For 14 crystals of space group I-4m2 that contain arsenic, the volume per atom and net spin moment per atom below were calculated with PBEsol using VASP 6.6.1.

| crystal | volume per atom (Å³) | net moment per atom (μB) |
|---|---|---|
| SrMnAgAs2 | 20.913 | 0.790 |
| SrLiMnAs2 | 19.631 | 0.753 |
| SrMnCoAs2 | 17.884 | 0.221 |
| LaGdAs2O8 | 14.211 | 0.583 |
| RbZrFeAs2 | 25.341 | 0.600 |
| RbMn2AsSe | 27.053 | 1.680 |
| SrVNiAs2 | 18.974 | 0.203 |
| CaCoNiAs2 | 15.931 | 0.176 |
| CaMnFeAs2 | 16.673 | 0.501 |
| BaCoPtAs2 | 20.548 | 0.233 |
| SrMnNiAs2 | 18.516 | 0.580 |
| CaCoAgAs2 | 18.117 | 0.174 |
| SrMnCuAs2 | 19.287 | 0.741 |
| SrMnAuAs2 | 20.929 | 0.803 |

The net spin moment per atom is largest for RbMn2AsSe and smallest for CaCoAgAs2, at 1.680 μB and 0.174 μB. Crystals with a larger net spin moment per atom mostly have a larger volume per atom. LaGdAs2O8 is an exception: its net spin moment per atom is larger than that of SrVNiAs2 (0.583 μB against 0.203 μB), yet its volume per atom is smaller (14.211 Å³ against 18.974 Å³).